### Formation energy, density, volume per atom and Poisson's ratio of crystals that contain germanium

For 6 crystals that contain germanium, formation energy, density, volume per atom and Poisson's ratio were calculated with SevenNet-l3i5 using SevenNet. The results are tabulated below.

| crystal | structure | formation energy (eV/atom) | density (g/cm³) | volume per atom (Å³) | Poisson's ratio |
|---|---|---|---|---|---|
| HfSi3Ge2C2 | Pm | -0.006 | 5.48 | 16.4 | 0.39 |
| TiCr2Ge6 | C222 | -0.127 | 7.32 | 14.8 | 0.31 |
| Zn4Si3GeAs8 | C2 | -0.158 | 4.63 | 22.8 | 0.34 |
| LaLuMgGe2 | Cmmm | -0.730 | 6.78 | 23.7 | 0.30 |
| RuGeO4 | Cmmm | -1.235 | 6.34 | 10.4 | 0.33 |
| MgGeO3 | Pnma | -2.030 | 5.04 | 9.6 | 0.26 |

The Poisson's ratio ranges from 0.26 for MgGeO3 to 0.39 for HfSi3Ge2C2. A higher Poisson's ratio generally goes with a higher formation energy in this set. Zn4Si3GeAs8 departs from this. Its Poisson's ratio is higher than that of TiCr2Ge6 (0.34 against 0.31), yet its formation energy is lower (-0.158 eV/atom against -0.127 eV/atom). Whether every crystal listed here can be made is not settled by these calculations. Some are known only on paper.